## Crystals of space group R-3m: net spin moment per atom and Fermi velocity

The table below lists the net spin moment per atom and Fermi velocity of 9 crystals of space group R-3m, as calculated with LDA in CP2K. All structures used here were previously relaxed with PBEsol.

<table>
<tr><th>crystal</th><th>net moment per atom (μB)</th><th>mean Fermi velocity (×10⁵ m/s)</th></tr>
<tr><td>FeNi3</td><td>1.114</td><td>2.8</td></tr>
<tr><td>FeCuSe2</td><td>0.718</td><td>3.9</td></tr>
<tr><td>FeCo</td><td>2.075</td><td>3.0</td></tr>
<tr><td>VAgTe2</td><td>0.521</td><td>1.7</td></tr>
<tr><td>AlCo</td><td>0.363</td><td>3.3</td></tr>
<tr><td>NaNiO2</td><td>0.249</td><td>1.4</td></tr>
<tr><td>NiCu</td><td>0.000</td><td>3.6</td></tr>
<tr><td>NaVO2</td><td>0.492</td><td>0.9</td></tr>
<tr><td>ZnCrTe2</td><td>0.865</td><td>4.4</td></tr>
</table>

The net spin moment per atom does not appear to follow the Fermi velocity in any systematic way for the crystals listed here. A mean net spin moment per atom of 1.302 μB is found for the 3 entries that contain iron, compared with 0.415 μB for the rest of the table.